Crystals that contain silicon: Fermi velocity and maximum atomic spin moment

We calculated Fermi velocity and maximum atomic spin moment for 9 crystals that contain silicon. All values come from LDA calculations carried out in FLEUR. Structural relaxation was carried out in advance with PBE, and the values were calculated for those structures.

```
crystal,mean Fermi velocity (×10⁵ m/s),max. spin moment of an atom (μB)
Co2Si (antifluorite),2.94,0.214
VSiC2 (P-4m2),2.58,0.217
Co2SiGe (P4/mmm),2.73,0.483
CoNiSi (half-Heusler),2.04,0.896
FeSi (rock salt),2.29,1.092
Zn2FeSi (Heusler),2.60,1.635
Mn2FeSi (Heusler),2.07,1.940
Mn2CoSi (F-43m),1.33,2.369
FeCo2Si (Heusler),2.24,2.623
```

Crystals with a larger maximum atomic spin moment tend to have a lower Fermi velocity, though not in every case. The comparison of Zn2FeSi with CoNiSi runs against the tendency: the maximum atomic spin moment of Zn2FeSi is larger (1.635 μB against 0.896 μB), whereas its Fermi velocity is higher (2.60 ×10⁵ m/s against 2.04 ×10⁵ m/s). Among the 4 crystals that contain iron, the maximum atomic spin moment averages 1.823 μB. For the remaining crystals, the average is 0.836 μB. The largest maximum atomic spin moment in the table belongs to FeCo2Si (2.623 μB), the smallest to Co2Si (0.214 μB).